Listed here are 10 crystals that contain iron together with their degree of spin polarisation near the Fermi level and net spin moment per atom. The values were computed with r2SCAN in VASP 6.6.1. The crystal structures had been relaxed beforehand with a different method, PBE.

| crystal | structure | degree of spin polarisation (%) | net moment per atom (μB) |
|---|---|---|---|
| LaFe3Sn2 | P6/mmm | 3.86 | 1.16 |
| CrFeBP | Pmn2_1 | 5.25 | 0.66 |
| GaFe2B2 | Cmmm | 12.81 | 0.61 |
| GaFe2P | P2_1 | 29.07 | 0.75 |
| BaSrFeBiSe6 | F-43m | 30.01 | 0.42 |
| Ga2FeCo | Pmc2_1 | 42.53 | 0.92 |
| Fe4N | P-43m | 42.98 | 2.05 |
| ZnCdFeNi | Pmm2 | 47.56 | 0.81 |
| FeSb2 | Pnnm | 58.74 | 0.38 |
| Fe3Ni5 | Pmm2 | 68.90 | 1.51 |

The largest net spin moment per atom in the table is that of Fe4N, at 2.05 μB, and the smallest is that of FeSb2, at 0.38 μB. The degree of spin polarisation near the Fermi level does not follow the net spin moment per atom in any evident way here. Calculations of this kind do not show whether all of these crystals can be made, and some of them exist only on paper.